The table below lists the formation energies of 10 crystals that contain carbon, calculated with r2SCAN in GPAW. The mean atomic mass listed in the table is not a calculated result. It follows directly from the chemical formula.

```
crystal           mean atomic mass (u)  formation energy (eV/atom)
Ta2VC3 (C2/m)                       75                       -0.65
TaSbC2 (P6_3mc)                     82                        0.53
Hf3Ta3C4 (P3m1)                    113                       -0.65
TiNbC2 (Imma)                       41                       -0.90
TiSi2C3 (P6_3mc)                    23                       -0.24
TaSiC (P3_212)                      74                        0.44
Ti6CN5 (C2/m)                       31                       -1.80
Hf4Ti4C5 (C2/m)                     74                       -0.86
Si7SnC8 (Cm)                        26                       -0.13
NbV2CN2 (Amm2)                      39                       -0.81
```

Of the crystals in the table, TaSbC2 has the highest formation energy (0.53 eV/atom) and Ti6CN5 the lowest (-1.80 eV/atom). No clear relation between the formation energy and the mean atomic mass is apparent in this table. The 3 crystals that contain silicon have a mean formation energy of 0.02 eV/atom, the remaining ones a mean of -0.73 eV/atom.